**A table of outward shift of the neighbours, maximum shift of a host atom and defect formation energy for magnesium vacancies in crystals that contain oxygen**

In the following table, 11 magnesium vacancies in crystals that contain oxygen are compared by their outward shift of the neighbours, maximum shift of a host atom and defect formation energy, each value calculated with PBEsol in the unnamed code.

| crystal | crystal structure | defect | mean outward shift of neighbours (Å) | max. shift of a host atom (Å) | defect formation energy (eV) |
|---|---|---|---|---|---|
| MgGaInO4 | R3m | Mg vacancy, cell of 27 atoms | 0.135 | 0.158 | 9.2 |
| Mg2HfGeO6 | R3 | Mg vacancy (site 2 of 2), cell of 39 atoms | 0.114 | 0.271 | 8.9 |
| Mg3Zn5O8 | P3m1 | Mg vacancy (site 3 of 3), cell of 47 atoms | 0.235 | 0.295 | 8.5 |
| Mg2SiO4 | spinel | Mg vacancy, cell of 55 atoms | 0.094 | 0.144 | 8.3 |
| MgCdSiSnO6 | R3 | Mg vacancy, cell of 69 atoms | 0.115 | 0.196 | 8.2 |
| MgTa2O6 | Pmn2_1 | Mg vacancy, cell of 35 atoms | 0.134 | 0.201 | 8.1 |
| MgZnCdO3 | P3m1 | Mg vacancy (site 1 of 2), cell of 35 atoms | 0.338 | 0.348 | 8.1 |
| Mg3ZnO4 | Pm-3m | Mg vacancy, cell of 31 atoms | 0.112 | 0.126 | 7.6 |
| MgZnO2 | R-3m | Mg vacancy, cell of 63 atoms | 0.170 | 0.171 | 7.0 |
| Mg2BiO4 | spinel | Mg vacancy, cell of 27 atoms | 0.213 | 0.322 | 6.9 |
| Mg3MnZn2O6 | P3m1 | Mg vacancy (site 1 of 3), cell of 35 atoms | 0.154 | 0.768 | 5.5 |

In most cases, a crystal with a larger maximum shift of a host atom also has a larger outward shift of the neighbours. Compared with the Mg vacancy in MgGaInO4, the Mg vacancy in Mg2HfGeO6 has the larger maximum shift of a host atom (0.271 Å against 0.158 Å). Even so, its outward shift of the neighbours is smaller: 0.114 Å against 0.135 Å. Another counterexample is provided by the Mg vacancy in Mg3MnZn2O6 and the Mg vacancy in Mg3Zn5O8. With 0.768 Å, the Mg vacancy in Mg3MnZn2O6 has a larger maximum shift of a host atom than the Mg vacancy in Mg3Zn5O8, which has 0.295 Å, but the outward shift of the neighbours of the Mg vacancy in Mg3MnZn2O6, 0.154 Å, is smaller than that of the Mg vacancy in Mg3Zn5O8, 0.235 Å. Among these crystals, the largest maximum shift of a host atom belongs to the Mg vacancy in Mg3MnZn2O6 (0.768 Å) and the smallest maximum shift of a host atom to the Mg vacancy in Mg3ZnO4 (0.126 Å).